Calculated distance to the site's neighbours and change in volume per atom of point defects in crystals that contain tellurium

This entry collects calculated values of the distance to the site's neighbours and change in volume per atom for 10 point defects in crystals that contain tellurium. All calculations were carried out in the unnamed code at the PBE+D3(BJ) level.

| crystal | crystal structure | defect | mean distance to neighbours (Å) | change in volume (%) |
|---|---|---|---|---|
| PtTeSe | P3m1 | 11.1% P | 2.4546 | -1.14 |
| HfTaTeSe3 | Pm | S-doped, cell of 24 atoms | 2.4934 | -0.55 |
| Ta2Mo2Te3S5 | Cm | 25% In | 2.5542 | 3.15 |
| GaIn3Te2Se2 | P3m1 | 8.33% Si | 2.5714 | -1.09 |
| GaInTeSe | R3m | 25% Si | 2.6534 | -0.81 |
| Ga4Te3Se | P3m1 | Bi-doped, cell of 32 atoms | 2.7020 | 1.14 |
| Ga2TeSe | P3m1 | Br-doped, cell of 48 atoms | 2.7239 | 0.49 |
| Sb2Te2Se | R-3m | 7.14% Ti | 2.7353 | -0.37 |
| NbWTe4 | Cm | I-doped, cell of 36 atoms | 2.7678 | 0.29 |
| As2Te3 | C2/m | Mg-doped, cell of 30 atoms | 2.9060 | -1.00 |

At the upper end of the change in volume per atom values stands Ta2Mo2Te3S5 with 25% In, with 3.15 %. At the lower end stands PtTeSe with 11.1% P, with -1.14 %. No consistent relation between the change in volume per atom and the distance to the site's neighbours can be seen in these data. For the subset of 7 crystals that contain selenium, the average change in volume per atom amounts to -0.33 %, whereas the other crystals give an average of 0.81 %.